Listed below are 14 crystals of four elements, each with its mean nearest-neighbour distance and density, all calculated with PBEsol as implemented in VASP 6.6.1.

```
crystal             mean nearest-neighbour distance (Å)  density (g/cm³)
Al2In5Sb2N5 (R3m)                                 2.140            6.180
Sc3Ir2RuP3 (Amm2)                                 2.505            8.922
NaAgBi2O6 (R3)                                    2.167            7.419
SiGeSn2N4 (Pmc2_1)                                1.903            6.216
Zr2Ti2SiGe (P4mm)                                 2.611            5.931
Zr2AlAgO6 (Pmm2)                                  1.984            5.179
AlAuTeSe (P4/nmm)                                 2.603            7.960
La3Ag3Si2Ge (P-6)                                 2.866            7.274
NiRu2SiGe2 (P3m1)                                 2.497            9.290
K4BiPCl12 (R-3m)                                  2.597            2.716
Sc2GeTe2Se2 (C2)                                  2.669            5.339
CaLaNi2O6 (Fm-3m)                                 2.026            6.216
CaHfCo2O6 (R32)                                   1.932            7.522
CuAgPdSn (R3m)                                    2.651           10.333
```

In these data, knowledge of the density gives little indication of the mean nearest-neighbour distance. A similar density does not guarantee a similar mean nearest-neighbour distance: NaAgBi2O6 and La3Ag3Si2Ge, at 7.419 g/cm³ and 7.274 g/cm³, have a mean nearest-neighbour distance of 2.167 Å and 2.866 Å respectively. The mean nearest-neighbour distance is largest for La3Ag3Si2Ge, at 2.866 Å, and smallest for SiGeSn2N4, at 1.903 Å.